Maximum atomic spin moment and gap between filled and empty levels in a set of point defects in crystals that contain oxygen

The table below lists the maximum atomic spin moment and gap between filled and empty levels of 7 point defects in crystals that contain oxygen, calculated with LAK in VASP. The crystal structures had been relaxed with PBEsol beforehand.

<table>
<tr><th>crystal</th><th>crystal structure</th><th>defect</th><th>max. spin moment of an atom (μB)</th><th>gap between filled and empty levels (eV)</th></tr>
<tr><td>CuCrO2</td><td>C2/m</td><td>O interstitial, cell of 33 atoms</td><td>2.834</td><td>0.76</td></tr>
<tr><td>La2O3</td><td>P-3m1</td><td>Ce-doped, cell of 30 atoms</td><td>0.963</td><td>0.79</td></tr>
<tr><td>CaNi2O4</td><td>I4_1/a</td><td>Ca vacancy, cell of 27 atoms</td><td>0.931</td><td>0.29</td></tr>
<tr><td>ZrO2</td><td>P4_2/nmc</td><td>12.5% Ta</td><td>0.700</td><td>0.10</td></tr>
<tr><td>WMoO6</td><td>P4mm</td><td>16.7% N</td><td>0.498</td><td>0.00</td></tr>
<tr><td>AlGaO3</td><td>R32</td><td>F interstitial, cell of 41 atoms</td><td>0.244</td><td>0.00</td></tr>
<tr><td>Mg2ZnO3</td><td>P-3m1</td><td>Zn vacancy, +3% biaxial strain in the (0001) plane, cell of 23 atoms</td><td>0.202</td><td>0.00</td></tr>
</table>

In general, the gap between filled and empty levels is larger where the maximum atomic spin moment is larger. Against this tendency, the O interstitial in CuCrO2 has a larger maximum atomic spin moment than Ce-doped La2O3 (2.834 μB and 0.963 μB) but a smaller gap between filled and empty levels (0.76 eV and 0.79 eV).